Using the unnamed code with r2SCAN+rVV10+SOC, we computed the density, volume per atom and formation energy of 14 crystals that contain sulfur. The table gives the values. The mean atomic mass was not a result of the calculations. It follows from the formula.

| crystal | structure | density (g/cm³) | volume per atom (Å³) | formation energy (eV/atom) | mean atomic mass (u) |
|---|---|---|---|---|---|
| ReTeS | R3m | 9.08 | 21.09 | -0.0500 | 115.3 |
| GeBi2Te2S2 | Imm2 | 6.42 | 29.93 | -0.1350 | 115.7 |
| InSbTe2S | R3m | 5.95 | 29.23 | -0.2647 | 104.8 |
| Ga2Cu2Te3S | C2 | 5.76 | 24.56 | -0.3972 | 85.2 |
| InGe2BiS5 | P3m1 | 5.18 | 22.40 | -0.4145 | 69.9 |
| MoS2 | P6_3/mmc | 4.90 | 18.07 | -1.0675 | 53.4 |
| InGe2SbS5 | P3m1 | 4.52 | 22.11 | -0.4063 | 60.2 |
| GaCuS2 | I-42d | 4.46 | 18.38 | -0.7708 | 49.3 |
| Mg2GaAuS4 | I-42m | 4.27 | 21.57 | -1.0926 | 55.4 |
| ScInS2 | P6_3/mmc | 4.20 | 22.12 | -1.5848 | 56.0 |
| ZnSnS2 | P-6m2 | 3.76 | 27.41 | -0.5676 | 62.1 |
| Mg2GaAgS4 | I-42m | 3.37 | 21.86 | -1.1902 | 44.3 |
| KMg2GaS4 | I-42m | 2.61 | 22.73 | -1.4218 | 35.7 |
| LiMg2GaS4 | I-42m | 2.48 | 21.23 | -1.4670 | 31.7 |

Crystals with a higher density mostly had a higher formation energy as well, though not in every case. MoS2 and ZnSnS2 went against the tendency. The density was higher for MoS2 (4.90 g/cm³) than for ZnSnS2 (3.76 g/cm³), while the formation energy of MoS2 (-1.0675 eV/atom) was lower than that of ZnSnS2 (-0.5676 eV/atom). We saw the same kind of deviation for ScInS2 and Mg2GaAgS4. Here ScInS2 showed the higher density (4.20 g/cm³, compared with 3.37 g/cm³ for Mg2GaAgS4), but the formation energy computed for ScInS2, -1.5848 eV/atom, was lower than the -1.1902 eV/atom computed for Mg2GaAgS4. The density ranged from 2.48 g/cm³ for LiMg2GaS4 to 9.08 g/cm³ for ReTeS.